## Surface energy and mean nearest-neighbour distance across films with (001) faces that contain potassium, calculated values

The table below lists the surface energy and mean nearest-neighbour distance of 6 films with (001) faces that contain potassium, which I calculated with PET-OMat-S in UPET.

```
crystal      crystal structure    film  surface energy (J/m²)  mean nearest-neighbour distance (Å)
KMnS2(001)                C2/c   7.3 Å                  0.519                                2.443
KFeSe2(001)               C2/c  10.4 Å                  0.369                                2.562
KNaTe(001)                Pnma  18.8 Å                  0.261                                3.230
KIO4(001)               I4_1/a   9.7 Å                  0.143                                1.978
KBr(001)             rock salt   6.7 Å                  0.099                                3.306
K(001)                     bcc   7.8 Å                  0.082                                4.554
```

Of all entries, K(001) shows the largest mean nearest-neighbour distance (4.554 Å), while KIO4(001) shows the smallest mean nearest-neighbour distance (1.978 Å). Sorting the table by mean nearest-neighbour distance puts most crystals in roughly the reverse order by surface energy, so a larger mean nearest-neighbour distance usually means a lower surface energy. I find that KFeSe2(001) and KIO4(001) break the tendency. KFeSe2(001) has the larger mean nearest-neighbour distance (2.562 Å to 1.978 Å), while its surface energy, 0.369 J/m², is higher than that of KIO4(001), 0.143 J/m².